The table below lists the minimum direct gap and ionisation energy of 10 single layers, all calculated with PBE in ABINIT. All structures come from an earlier relaxation with PBEsol.

| crystal | minimum direct gap (eV) | ionisation energy (eV) |
|---|---|---|
| CaCdCl4 | 4.273 | 8.010 |
| AlBP2 | 1.784 | 5.253 |
| MgCdCl4 | 4.340 | 7.881 |
| AlBSb2 | 1.000 | 4.797 |
| AlBAs2 | 1.559 | 5.083 |
| In2Te3 | 0.804 | 4.785 |
| WTe2 | 1.226 | 4.688 |
| Sb2Te3 | 0.808 | 4.797 |
| AlBN2 | 3.307 | 5.247 |
| BiSbI6 | 2.502 | 6.170 |

MgCdCl4 has the largest minimum direct gap in the table at 4.340 eV, and In2Te3 the smallest at 0.804 eV. There is a rough trend. A larger minimum direct gap usually comes with a higher ionisation energy. This does not hold for WTe2 and Sb2Te3, though: the minimum direct gap of WTe2 is larger (1.226 eV compared with 0.808 eV), yet its ionisation energy is lower than that of Sb2Te3 (4.688 eV compared with 4.797 eV). For the 3 crystals that contain tellurium, the minimum direct gap averages 0.946 eV. The others average 2.681 eV.